**Effective electron mass and effective hole mass across crystals of space group Pm**

I ran PBE+D3(BJ) calculations in GPAW on 18 crystals of space group Pm, and the table below collects their effective electron mass and effective hole mass. Mean atomic masses come from the chemical formulas and are not part of the computed results.

```
crystal        electron mass (mₑ)  mean atomic mass (u)  hole mass (mₑ)
In4TeSe2S                   0.087                  97.1           0.141
In2SeS                      0.097                  85.2           0.166
Ga2In6Se5S3                 0.108                  82.5           0.194
Ga8Te2Se5S                  0.128                  77.5           0.205
Al2Ga2AsP3                  0.361                  45.2           0.232
GaInS2                      0.182                  62.2           0.318
Sb4Te3Se3                   0.244                 110.7           0.382
Sb8Se5S7                    0.349                  79.7           0.677
ZrHf3Se4S4                  0.442                  89.2           0.719
Sb2AsPO8                    0.766                  39.8           0.759
Bi4SeS3Cl4                  0.461                  96.1           0.808
MgSn5O6                     0.486                  59.5           0.835
Mo4Te2SeS5                  0.624                  73.2           0.916
MgCdSn2O4                   0.421                  54.8           1.169
Mo4Te3Se2S3                 0.548                  85.1           1.403
Mg2PbI3Br3                  0.832                  97.4           1.453
Bi4Sb4Te5SeS6               0.192                 111.6           1.725
Bi4Se3SCl4                  0.337                 103.9           2.880
```

Crystals with a larger effective hole mass mostly have a larger effective electron mass as well, though not in every case. I note an exception in Bi4Se3SCl4 and Sb2AsPO8. The effective hole mass is 2.880 mₑ for Bi4Se3SCl4 and 0.759 mₑ for Sb2AsPO8, and the effective electron mass is 0.337 mₑ and 0.766 mₑ, so the effective electron mass of Bi4Se3SCl4 is smaller. For effective hole mass, the range runs from 0.141 mₑ for In4TeSe2S up to 2.880 mₑ for Bi4Se3SCl4. The crystals that contain bismuth, 3 in number, average 1.804 mₑ in effective hole mass, while the rest average 0.638 mₑ.